Effective electron mass and minimum direct gap of crystals of four elements

The table lists the effective electron mass and minimum direct gap of 13 crystals of four elements, calculated with GLLB-SC in GPAW 26.7.0. The crystal structures had been relaxed beforehand with r2SCAN. The mean atomic mass follows from the formula alone and was not calculated.

\begin{tabular}{lrrr}
\hline
crystal & electron mass (mₑ) & minimum direct gap (eV) & mean atomic mass (u) \\
\hline
Zn4Te2SeS (P-42m) & 0.1 & 1.8 & 78.5 \\
Mg2ScNbO6 (P4/mmm) & 0.5 & 4.4 & 28.2 \\
Sn4Pb2Se5S (Cm) & 0.2 & 0.4 & 109.7 \\
HfTi2SiO8 (Pm) & 1.5 & 3.8 & 35.9 \\
ZrHfPb2O6 (R3m) & 0.4 & 5.3 & 78.0 \\
HfSnSO2 (P4/mmm) & 0.2 & 1.4 & 72.3 \\
Ba2HfTiO6 (Fm-3m) & 0.9 & 4.7 & 59.7 \\
Cd3HgSe2S2 (Cm) & 0.1 & 1.1 & 95.0 \\
CaTiPb2O6 (P4mm) & 0.4 & 2.8 & 59.8 \\
SrTe2C2N2 (C2/c) & 1.1 & 4.0 & 56.4 \\
Cd6Te3Se2S (P3m1) & 0.1 & 0.7 & 103.9 \\
Cd4Te2SeS (P-42m) & 0.1 & 1.2 & 102.0 \\
CsPbBrCl2 (P4/mmm) & 0.3 & 3.1 & 98.2 \\
\hline
\end{tabular}

Separating the 3 crystals that contain titanium from the others gives mean effective electron mass values of 0.9 mₑ and 0.3 mₑ, respectively. Crystals with a higher mean atomic mass tend to have a smaller effective electron mass. Sn4Pb2Se5S and Zn4Te2SeS depart from this tendency. Sn4Pb2Se5S has the higher mean atomic mass (109.7 u against 78.5 u), yet its effective electron mass (0.2 mₑ) is larger than that of Zn4Te2SeS (0.1 mₑ). Whether each of these crystals can actually be made is not shown by such calculations. Some are known only on paper.